Below are the Fermi velocity, longitudinal speed of sound and band gap of 8 crystals that contain tin. The values are results of PBEsol calculations carried out with the unnamed code.

| crystal | structure | mean Fermi velocity (×10⁵ m/s) | longitudinal speed of sound (km/s) | band gap (eV) |
|---|---|---|---|---|
| PdPtSn2 | P-3m1 | 9.0 | 4.1 | 0.00 |
| CoCuSn2 | P-3m1 | 5.4 | 4.5 | 0.00 |
| CoRu2Sn | Heusler | 2.1 | 5.4 | 0.00 |
| Co2NiSn | P4/mmm | 1.5 | 5.6 | 0.00 |
| NiCuPdSn | Pmmm | 5.9 | 4.9 | 0.00 |
| MoSn2 | I4/mmm | 3.2 | 5.3 | 0.00 |
| MgNi2Sn | Heusler | 6.6 | 5.1 | 0.00 |
| Hf2GeSn | R3m | 4.3 | 3.8 | 0.00 |

For most crystals in the table, a higher Fermi velocity corresponds to a lower longitudinal speed of sound. One exception is MgNi2Sn. Its Fermi velocity is higher than that of Hf2GeSn (6.6 ×10⁵ m/s against 4.3 ×10⁵ m/s), but its longitudinal speed of sound, 5.1 km/s, is higher than that of Hf2GeSn, 3.8 km/s. For the 3 crystals that contain nickel, the mean longitudinal speed of sound is 5.2 km/s. The rest have a mean of 4.6 km/s. With 5.6 km/s, Co2NiSn has the highest longitudinal speed of sound in the table, while Hf2GeSn has the lowest, 3.8 km/s.